We calculated the band gaps of 13 crystals that contain oxygen with PBE, using GPAW, and list them in the table. All structures had been relaxed with r2SCAN before the properties were calculated with a different method. The mean atomic mass listed here follows from the formula and is not an outcome of the calculations. With PBE, band gaps generally come out smaller than measured, so these values should be read with that in mind.

```
crystal     structure  mean atomic mass (u)  band gap (eV)
IrO2           rutile                 74.74            0.0
La2SnPbO6      P4/mmm                 69.97            0.0
Ti3NbO8          C2/m                 30.37            0.0
AlIn3O6           R-3                 46.74            1.8
MnAl2O4        spinel                 24.70            2.4
Nb2Pb4O9        P-3m1                 77.24            2.3
Si3SnO8         P-4m2                 27.58            3.6
ZrHfO4           Cmmm                 55.62            3.6
KScNb2O6         Amm2                 36.59            0.0
ZrTiPb2O6        I4mm                 64.95            2.2
LaY5Al2O12         Cm                 41.47            4.4
Pb3As2O8           C2                 69.19            3.4
ZrNbGe2O6        Amm2                 42.54            0.0
```

Sorting the crystals by mean atomic mass leaves their band gap without any recognisable pattern. If we separate the 4 crystals that contain niobium from the rest, their mean band gap is 0.6 eV, compared with 2.4 eV for the rest.